### Calculated mean nearest-neighbour distance, formation energy and density, crystals of four elements

The table below lists the mean nearest-neighbour distance, formation energy and density of 13 crystals of four elements, all calculated with PBE in VASP.

\begin{tabular}{lrrrr}
\hline
crystal & structure & mean nearest-neighbour distance (Å) & formation energy (eV/atom) & density (g/cm³) \\
\hline
Ca2Ag2SbAs & Pmm2 & 2.8150 & -0.63 & 5.39 \\
ZnIn4HgS8 & F-43m & 2.5382 & -0.52 & 5.03 \\
MgZn3HgSe5 & R3m & 2.5156 & -0.69 & 5.29 \\
Al3Ga3Ni2Pt2 & Pm & 2.4888 & -0.64 & 8.63 \\
GaInAsP & C2 & 2.4796 & -0.28 & 4.82 \\
Zn4TeSeS2 & P-4m2 & 2.4360 & -0.65 & 4.76 \\
CoPdSiGe & P4mm & 2.3981 & -0.28 & 8.06 \\
BaSrRu2O6 & Fm-3m & 2.1673 & -1.77 & 6.77 \\
Sr2HfTiO6 & I4/m & 2.1231 & -3.27 & 6.33 \\
ScMnAu2O4 & P-3m1 & 2.0703 & -1.63 & 8.57 \\
La2PdSiO6 & P4/mmm & 2.0276 & -2.38 & 6.89 \\
TaNbV2O8 & Immm & 1.9997 & -2.55 & 6.21 \\
VInB2O6 & R-3 & 1.5350 & -2.18 & 4.69 \\
\hline
\end{tabular}

The table showed a tendency for the formation energy to be higher in crystals whose mean nearest-neighbour distance was larger. One case ran the other way: MgZn3HgSe5, with the larger mean nearest-neighbour distance (2.5156 Å against 2.3981 Å for CoPdSiGe), had a formation energy of -0.69 eV/atom, lower than the -0.28 eV/atom of CoPdSiGe. The comparison of Sr2HfTiO6 with VInB2O6 likewise gave an exception. With 2.1231 Å, Sr2HfTiO6 had the larger mean nearest-neighbour distance (1.5350 Å for VInB2O6), but its formation energy (-3.27 eV/atom) was lower than that of VInB2O6 (-2.18 eV/atom). The mean nearest-neighbour distance ranged from 1.5350 Å for VInB2O6 up to 2.8150 Å for Ca2Ag2SbAs.